Densities of crystals that contain cadmium

In this section I turn to 7 crystals that contain cadmium. Their densities, as listed below, come from calculations with PBE that I carried out in the unnamed code. Unlike the other columns, the mean atomic mass requires no calculation of the kind described here, since it is fixed by the formula.

| crystal | structure | mean atomic mass (u) | density (g/cm³) |
|---|---|---|---|
| MgCd3O4 | Cmmm | 53.19 | 7.0 |
| Cd2C | P6/mmm | 78.94 | 6.9 |
| CdH | rock salt | 56.71 | 6.7 |
| BeCd3O4 | P-43m | 51.28 | 6.2 |
| Cd2Te3 | Pm-3m | 121.52 | 5.6 |
| Zn3CdTe4 | P-4m2 | 102.37 | 5.5 |
| CdH2 | P4/mmm | 38.14 | 5.1 |

The density gives little indication of the mean atomic mass here. The two do not appear to be related in any clear way. No crystal in the table exceeds MgCd3O4 in density (7.0 g/cm³), and none falls below CdH2 (5.1 g/cm³).